We ran MACE-MPA-0 in MACE on 14 crystals that contain indium. What came out is the elastic constant C11, maximum zone-centre phonon frequency without LO shift and elastic constant C13 you see in the table.

```json
[
  {"crystal": "YAlIn2N4 (I-4)", "C11 (GPa)": 170, "max. phonon at Γ, no LO shift (cm⁻¹)": 610.19, "C13 (GPa)": 105},
  {"crystal": "ScInO3 (R3c)", "C11 (GPa)": 274, "max. phonon at Γ, no LO shift (cm⁻¹)": 605.89, "C13 (GPa)": 104},
  {"crystal": "LuGaIn2O6 (P-6m2)", "C11 (GPa)": 237, "max. phonon at Γ, no LO shift (cm⁻¹)": 637.43, "C13 (GPa)": 97},
  {"crystal": "InAu6Sn (P4/mmm)", "C11 (GPa)": 112, "max. phonon at Γ, no LO shift (cm⁻¹)": 115.27, "C13 (GPa)": 96},
  {"crystal": "Mn6InGeC2 (P4/mmm)", "C11 (GPa)": 252, "max. phonon at Γ, no LO shift (cm⁻¹)": 587.01, "C13 (GPa)": 74},
  {"crystal": "In2Cu2Ag2Au3 (P3m1)", "C11 (GPa)": 137, "max. phonon at Γ, no LO shift (cm⁻¹)": 149.77, "C13 (GPa)": 73},
  {"crystal": "In3Cu2Au4Pd3 (P3m1)", "C11 (GPa)": 71, "max. phonon at Γ, no LO shift (cm⁻¹)": 278.79, "C13 (GPa)": 70},
  {"crystal": "InN (wurtzite)", "C11 (GPa)": 189, "max. phonon at Γ, no LO shift (cm⁻¹)": 550.24, "C13 (GPa)": 69},
  {"crystal": "Sc2GaInS6 (P-6m2)", "C11 (GPa)": 102, "max. phonon at Γ, no LO shift (cm⁻¹)": 384.53, "C13 (GPa)": 58},
  {"crystal": "InCuAg (P3m1)", "C11 (GPa)": 131, "max. phonon at Γ, no LO shift (cm⁻¹)": 157.10, "C13 (GPa)": 50},
  {"crystal": "AlIn2As2N (P3m1)", "C11 (GPa)": 116, "max. phonon at Γ, no LO shift (cm⁻¹)": 494.26, "C13 (GPa)": 47},
  {"crystal": "Al2GaInS6 (P-6m2)", "C11 (GPa)": 116, "max. phonon at Γ, no LO shift (cm⁻¹)": 459.22, "C13 (GPa)": 37},
  {"crystal": "In2TeSe (P4/mmm)", "C11 (GPa)": 53, "max. phonon at Γ, no LO shift (cm⁻¹)": 82.89, "C13 (GPa)": 27},
  {"crystal": "GaInS2 (R3m)", "C11 (GPa)": 62, "max. phonon at Γ, no LO shift (cm⁻¹)": 293.22, "C13 (GPa)": 13}
]
```

For the maximum zone-centre phonon frequency without LO shift, the two ends are LuGaIn2O6 at 637.43 cm⁻¹ and In2TeSe at 82.89 cm⁻¹. Put the elastic constant C11 next to the maximum zone-centre phonon frequency without LO shift. Mostly, when one goes up, so does the other. The trend isn't perfect. Compare In2Cu2Ag2Au3 with Sc2GaInS6. Elastic constant C11: 137 GPa and 102 GPa. Maximum zone-centre phonon frequency without LO shift: 149.77 cm⁻¹ and 384.53 cm⁻¹. So In2Cu2Ag2Au3 has the higher elastic constant C11, but its maximum zone-centre phonon frequency without LO shift is lower. Here's another one. InAu6Sn has the higher elastic constant C11, 112 GPa against 62 GPa for GaInS2. But its maximum zone-centre phonon frequency without LO shift is lower: 115.27 cm⁻¹ against 293.22 cm⁻¹. There are 3 crystals here that contain gold. On average their maximum zone-centre phonon frequency without LO shift is 181.28 cm⁻¹, against 442.00 cm⁻¹ for the remaining ones.